## Tabulated maximum gap near the Fermi level, outward shift of the neighbours and maximum shift of a host atom of point defects in crystals that contain fluorine

The table below lists the maximum gap near the Fermi level, outward shift of the neighbours and maximum shift of a host atom of 12 point defects in crystals that contain fluorine, as calculated with r2SCAN in VASP.

```
crystal	crystal structure	defect	max. gap near the Fermi level (eV)	mean outward shift of neighbours (Å)	max. shift of a host atom (Å)
AgAuF4	I4/mcm	Ag-on-Au antisite, cell of 24 atoms	1.102	0.0	0.035
CsRbKCrF6	F-43m	Cs-on-Rb antisite, cell of 40 atoms	3.590	0.0	0.043
LiF	rock salt	Li vacancy, cell of 31 atoms	10.494	0.1	0.080
BaCdPF	P4/nmm	F vacancy, cell of 31 atoms	1.143	0.1	0.110
ZrVF6	Fm-3m	V vacancy, cell of 31 atoms	1.787	0.1	0.113
BaIF	P4/nmm	I vacancy, cell of 23 atoms	3.397	0.0	0.116
BaZnAsF	P4/nmm	As vacancy, cell of 31 atoms	0.834	-0.2	0.158
FeF3	R-3c	Fe vacancy, cell of 31 atoms	0.721	0.2	0.224
KCaCO3F	P-6m2	O vacancy, cell of 27 atoms	3.765	-0.2	0.224
BaAlBO3F2	P-62c	Al vacancy, cell of 47 atoms	5.649	0.2	0.237
K2PO3F	Pnma	K vacancy (7-fold site), cell of 27 atoms	5.428	0.1	0.328
Cs2AgBiF6	Fm-3m	Ag-on-Cs antisite, cell of 30 atoms	2.738	0.0	0.889
```

The values of maximum shift of a host atom do not follow those of maximum gap near the Fermi level in any recognizable pattern here. The maximum gap near the Fermi level ranges from 0.721 eV for the Fe vacancy in FeF3 to 10.494 eV for the Li vacancy in LiF.